The band gap and formation energy of 18 crystals that contain lead were calculated with PBE, using Quantum ESPRESSO, and are collected in the table. Mean atomic masses were determined from the formulas and are not computed results.

```
crystal     structure  band gap (eV)  mean atomic mass (u)  formation energy (eV/atom)
BaTi2PbO6        P4mm          1.936                  53.6                     −2.6927
TaAlPb2O6        Amm2          1.716                  71.8                     −2.1748
SnPb2Te4         Ama2          0.568                 149.1                     −0.2381
Pb4Te2SeS          Pm          0.546                 149.4                     −0.4588
ScTaPb2S6        Pmma          0.507                  83.3                     −0.9436
MgHgPbSe3         P-6          0.000                 111.5                     −0.3179
Li2PbPN        P4/mmm          0.000                  53.2                      0.0005
CuPbH4         P4/mmm          0.000                  45.8                      0.5125
Pt2Pb3SeS4         Cm          0.000                 121.9                     −0.2770
SnPbSe2          R-3m          0.000                 121.0                     −0.5013
SiSn3Pb           R3m          0.000                 118.3                      0.1899
PtRhPb4          Cmme          0.000                 187.8                     −0.1021
PbC3O8           Cmmm          0.000                  30.9                      0.0563
RuPbSe4          Cmmm          0.000                 104.0                      0.0563
InPb2N           Cmcm          0.000                 135.8                      0.4111
Rh6GePb         P-6m2          0.000                 112.2                     −0.0413
SiSnPb             Pm          0.000                 118.0                      0.2626
CdPbSeS        P4/mmm          0.000                 107.7                     −0.4456
```

Among the entries, the highest formation energy belongs to CuPbH4, at 0.5125 eV/atom, and the lowest to BaTi2PbO6, at −2.6927 eV/atom. Across the table, formation energy and band gap tend to run in opposite directions: crystals with a higher formation energy mostly have a smaller band gap. SnPb2Te4 and SnPbSe2 depart from this tendency. SnPb2Te4 has the higher formation energy (−0.2381 eV/atom against −0.5013 eV/atom), yet its band gap (0.568 eV) is larger than that of SnPbSe2 (0.000 eV). The 3 crystals that contain oxygen have a mean formation energy of −1.6037 eV/atom, the others one of −0.1262 eV/atom.